The table below lists the longitudinal speed of sound and Poisson's ratio I have calculated so far for 8 crystals of space group C2/m, using PET-OMat-S in UPET.

| crystal | longitudinal speed of sound (km/s) | Poisson's ratio |
|---|---|---|
| Ag3Mo5 | 4.66 | 0.41 |
| CoNiCu | 5.55 | 0.31 |
| Ti5MoN6 | 8.74 | 0.28 |
| Y2Al3InN6 | 7.64 | 0.25 |
| Sc4In3N7 | 7.33 | 0.25 |
| Si4Sn | 6.29 | 0.25 |
| ZrHf2CrC4 | 6.53 | 0.23 |
| MnFe3 | 4.34 | 0.16 |

The Poisson's ratio ranges from 0.16 for MnFe3 to 0.41 for Ag3Mo5. In this table, the Poisson's ratio and the longitudinal speed of sound show no clear connection.